### On the volumes per atom of crystals that contain nitrogen

In this table you will find 14 crystals that contain nitrogen. I computed their volumes per atom with PET-OMAD-S, running UPET 0.3.1. The mean atomic mass in the table is not a result of the calculations. It follows directly from the formula.

| crystal | volume per atom (Å³) | mean atomic mass (u) |
|---|---|---|
| ZrW2N3 (P-3m1) | 10.5 | 83.5 |
| WMo3N2 (Pmm2) | 11.9 | 83.3 |
| Ta2N3 (Pnma) | 9.8 | 80.8 |
| Mo2N (I4_1/amd) | 11.8 | 68.6 |
| MoN (NiAs type) | 9.8 | 55.0 |
| AlGaIn2N4 (I-4) | 13.0 | 47.8 |
| Cr2N (P-31m) | 9.3 | 39.3 |
| Al2AsN (P-4m2) | 15.7 | 35.7 |
| Sc5InN6 (Cm) | 13.4 | 35.3 |
| Mg3Si2SnN6 (P31m) | 11.8 | 27.7 |
| Al2PN (Pmn2_1) | 14.6 | 24.7 |
| Sc3B2N5 (C2/m) | 9.9 | 22.7 |
| AlB5N6 (Cm) | 6.6 | 13.8 |
| LiH2N (I-4) | 7.7 | 5.7 |

The volume per atom ranges from 6.6 Å³ for AlB5N6 up to 15.7 Å³ for Al2AsN. Knowing the mean atomic mass of a crystal in this table tells us little about its volume per atom.